**Calculated maximum gap near the Fermi level, change in volume per atom and distance to the site's neighbours of point defects in crystals that contain gallium**

Below are maximum gap near the Fermi level, change in volume per atom and distance to the site's neighbours for 20 point defects in crystals that contain gallium, as obtained from calculations with PBEsol in VASP.

| crystal | crystal structure | defect | max. gap near the Fermi level (eV) | change in volume (%) | mean distance to neighbours (Å) |
|---|---|---|---|---|---|
| GaPbBO4 | Pnma | Ge-doped, cell of 28 atoms | 2.5 | -3.4 | 1.921 |
| Ga2B3N5 | Cm | Al-doped, cell of 30 atoms | 2.8 | -0.5 | 1.848 |
| ScGaBi2O6 | R3 | Pb-doped, cell of 40 atoms | 2.5 | -0.3 | 2.422 |
| Al3Ga2P5 | Imm2 | Zn-doped, cell of 30 atoms | 1.4 | -0.3 | 2.347 |
| Y2ScGaN4 | R-3m | 12.5% Ca | 0.6 | -0.1 | 2.411 |
| Al2Ga3InP6 | Pmm2 | 16.7% S | 1.1 | 0.2 | 2.382 |
| Al4GaSb3P2 | R3m | Ge-doped, cell of 30 atoms | 0.4 | 0.5 | 2.484 |
| AlGa2N3 | P3m1 | C-doped, cell of 48 atoms | 2.0 | 0.5 | 1.956 |
| GaAlAs2 | P3m1 | Hg-doped, −0.8% biaxial strain in the (0001) plane, cell of 36 atoms | 0.6 | 0.9 | 2.581 |
| GaInO3 | R32 | Ge-doped, cell of 40 atoms | 1.4 | 0.9 | 1.961 |
| Al2Ga2AsP3 | Fmm2 | Cd-doped, cell of 32 atoms | 1.1 | 1.1 | 2.522 |
| Ga6As5P | P3m1 | In-doped, cell of 36 atoms | 0.6 | 1.2 | 2.564 |
| ZnGa2O4 | spinel | Cd-doped, cell of 56 atoms | 2.3 | 1.3 | 2.117 |
| AlGa2AsP2 | I-4m2 | Sn-doped, cell of 30 atoms | 1.2 | 1.8 | 2.571 |
| Sc2Al3GaN6 | Amm2 | 16.7% C | 1.3 | 2.1 | 2.141 |
| Al3GaO6 | R3 | F-doped, cell of 40 atoms | 4.1 | 2.1 | 2.123 |
| AlGa2As2P | Pm | Te-doped, cell of 24 atoms | 0.7 | 3.7 | 2.698 |
| GaBO3 | R-3c | Cd-doped, cell of 40 atoms | 3.8 | 3.9 | 2.205 |
| Ga3AlN4 | P-43m | 16.7% Sn | 1.6 | 5.6 | 2.083 |
| GaHO2 | Pnma | 25% Pb | 1.8 | 12.4 | 2.317 |

The maximum gap near the Fermi level ranges from 0.4 eV for Ge-doped Al4GaSb3P2 to 4.1 eV for F-doped Al3GaO6. A larger maximum gap near the Fermi level mostly goes with a smaller distance to the site's neighbours in this table. Compared with Ge-doped GaInO3, Pb-doped ScGaBi2O6 has a larger maximum gap near the Fermi level (2.5 eV against 1.4 eV) but a larger distance to the site's neighbours (2.422 Å against 1.961 Å), contrary to the tendency. Mean maximum gap near the Fermi level: 3.0 eV for the 3 crystals that contain boron, 1.5 eV for the remaining ones.